# Table of ionisation energy, electron affinity and minimum direct gap for films that contain boron

The 8 films that contain boron below are listed with their ionisation energy, electron affinity and minimum direct gap, computed by r2SCAN+rVV10 in VASP 6.6.1. Before the calculations reported here, each structure was relaxed using r2SCAN.

| crystal | crystal structure | film | ionisation energy (eV) | electron affinity (eV) | minimum direct gap (eV) |
|---|---|---|---|---|---|
| BN(110) | zinc blende | 15.3 Å | 6.946 | 3.841 | 3.7 |
| AlBN2(11-20) | P3m1 | 7.1 Å | 5.179 | 2.264 | 2.9 |
| TlBS3(010) | P2_1/c | 5.9 Å | 4.927 | 2.457 | 2.8 |
| GaBN2(11-20) | P3m1 | 4.3 Å | 5.412 | 3.554 | 1.9 |
| BP(110) | zinc blende | 19.2 Å | 5.698 | 5.098 | 1.7 |
| AlBSb2(11-20) | R3m | 8.0 Å | 4.972 | 4.397 | 0.9 |
| AlBSbN(11-20) | P3m1 | 6.8 Å | 4.544 | 3.952 | 0.6 |
| InBP2(11-20) | R3m | 5.4 Å | 4.321 | 4.091 | 0.5 |

The table shows a broad positive relation between minimum direct gap and ionisation energy: a larger minimum direct gap usually accompanies a higher ionisation energy. An exception is AlBN2(11-20): its minimum direct gap is larger than that of BP(110) (2.9 eV against 1.7 eV), yet its ionisation energy is lower (5.179 eV against 5.698 eV). No crystal in the table exceeds BN(110) in ionisation energy (6.946 eV), and none falls below InBP2(11-20) (4.321 eV).